We calculated elastic constant C11, elastic constant C12 and Debye temperature for 8 crystals with the zinc-blende structure with PBE+D3(BJ), running SIESTA 5.4.2. The values follow.

| crystal | C11 (GPa) | C12 (GPa) | elastic Debye temperature (K) |
|---|---|---|---|
| AlN | 279.8 | 152.7 | 913.3 |
| MgTe | 44.5 | 31.4 | 178.2 |
| CdTe | 54.3 | 41.8 | 143.0 |
| GaAs | 101.0 | 46.3 | 319.5 |
| AlP | 127.5 | 64.6 | 541.8 |
| AlSb | 83.2 | 42.2 | 288.0 |
| AlAs | 107.2 | 54.0 | 384.2 |
| GaP | 136.6 | 61.0 | 442.1 |

AlN has the highest Debye temperature in the table, 913.3 K. The lowest belongs to CdTe, with 143.0 K. As a rule, though not in every case, the crystals with a higher elastic constant C12 also have a higher Debye temperature. CdTe and MgTe go against this tendency. The elastic constant C12 of CdTe is 41.8 GPa and that of MgTe is 31.4 GPa, but the Debye temperature of CdTe, 143.0 K, is lower than that of MgTe, 178.2 K. The Debye temperature falls at every step of AlN 913.3 K, AlP 541.8 K, AlAs 384.2 K, AlSb 288.0 K, where a single element is replaced by the next one down its group.